# Computed minimum direct gaps of crystals that contain oxygen

Calculations with LDA in Quantum ESPRESSO supplied the minimum direct gaps shown here for 9 crystals that contain oxygen. Structures used here were relaxed beforehand with PBE. Values of mean atomic mass follow from the formula alone.

```
crystal             mean atomic mass (u)  minimum direct gap (eV)
K3NbO8 (I-42m)                     28.18                    2.842
HfSi2GeO8 (I-4m2)                  36.27                    1.215
MgZnO2 (R3m)                       30.42                    1.576
TiSn3O8 (C222)                     44.33                    2.251
Na2WO4 (spinel)                    41.97                    4.697
TaVO5 (C2/m)                       44.56                    1.618
CaTa2O6 (P4_2/mnm)                 55.33                    2.524
MgZnAl4O8 (F-43m)                  23.26                    4.250
Ti2N2O (Cmc2_1)                    27.95                    2.064
```

Sorted by mean atomic mass, the crystals fall in no recognizable order of minimum direct gap.